Calculated formation energy and band gap for crystals that contain strontium

The following 8 crystals that contain strontium were calculated with r2SCAN in VASP, and the table reports their formation energy and band gap. The mean atomic mass given in the table is derived from the composition alone.

```
crystal      structure  mean atomic mass (u)  formation energy (eV/atom)  band gap (eV)
SrZrO3          I4/mcm                 45.37                       -3.64          4.201
BaSrO2           P-6m2                 64.24                       -2.84          3.149
Sr4Se3S          Pm-3m                 77.43                       -2.39          2.706
SrCa3Zn2N4        Amm2                 39.46                       -0.83          1.027
Sr4AlIn3Sn4       P3m1                 99.73                       -0.60          0.000
SrGe2        CdI2 type                 77.63                       -0.57          0.000
BaSrSi4         C222_1                 56.22                       -0.43          0.000
BaSrGe6          Fm-3m                 82.59                       -0.01          0.000
```

Taken as a whole, the entries with a larger band gap show a lower formation energy in most cases.